Calculations with PBE, carried out in Quantum ESPRESSO, gave the Poisson's ratio, minimum optical phonon frequency and formation energy of 8 crystals of space group P3m1 that contain sulfur shown in the table.

```
crystal     Poisson's ratio  min. optical phonon at Γ (cm⁻¹)  formation energy (eV/atom)
Ca2Zn2SeS3           0.4368                            12.27                      -1.267
Zn2CdHgS4            0.3339                            26.46                      -0.583
Mg3HgS4              0.3502                            33.36                      -1.101
CaZnCdS3             0.4250                            33.40                      -1.056
Zn4TeSe2S            0.2968                            36.28                      -0.627
BeCd2SeS2            0.3354                            38.11                      -0.652
Be3HgS4              0.2605                            42.17                      -0.716
BeCdSeS              0.3220                            76.23                      -0.579
```

When the crystals were compared pairwise, the one with the higher Poisson's ratio usually had the lower minimum optical phonon frequency. An exception was CaZnCdS3, whose Poisson's ratio of 0.4250 exceeded the 0.3339 of Zn2CdHgS4, while its minimum optical phonon frequency of 33.40 cm⁻¹ was higher than the 26.46 cm⁻¹ of Zn2CdHgS4. Among these crystals, the Poisson's ratio reached its maximum of 0.4368 for Ca2Zn2SeS3 and its minimum of 0.2605 for Be3HgS4.